### Computed minimum direct gap, formation energy and mean nearest-neighbour distance of crystals of space group Pnnm

For 13 crystals of space group Pnnm, we calculated minimum direct gap, formation energy and mean nearest-neighbour distance with r2SCAN as implemented in VASP 6.6.1, and the results are collected below.

```
crystal  minimum direct gap (eV)  formation energy (eV/atom)  mean nearest-neighbour distance (Å)
SiSn                         0.4                        0.13                               2.4684
SiGe                         0.7                        0.03                               2.3675
OsP2                         1.2                       -0.61                               2.2770
RuS2                         1.7                       -0.68                               2.2654
LaAuSe2                      1.9                       -1.48                               2.5903
LaAuS2                       1.9                       -1.62                               2.4653
MgB2C2                       2.1                       -0.28                               1.7205
SiC                          2.3                        0.06                               1.7541
LaAuO2                       2.6                       -2.30                               2.1241
CaI2                         4.0                       -1.99                               3.1344
CaCl2                        6.1                       -2.72                               2.7451
SrCl2                        6.1                       -2.79                               2.8969
CaF2                         7.5                       -4.17                               2.2520
```

There is a clear tendency in the table for a higher formation energy to come with a smaller minimum direct gap. Look at SiC and RuS2 to see that the rule is not strict: SiC has a higher formation energy (0.06 eV/atom against -0.68 eV/atom), but a larger minimum direct gap (2.3 eV against 1.7 eV). A mean minimum direct gap of 5.9 eV holds for the 3 crystals that contain calcium, while the rest average 2.1 eV.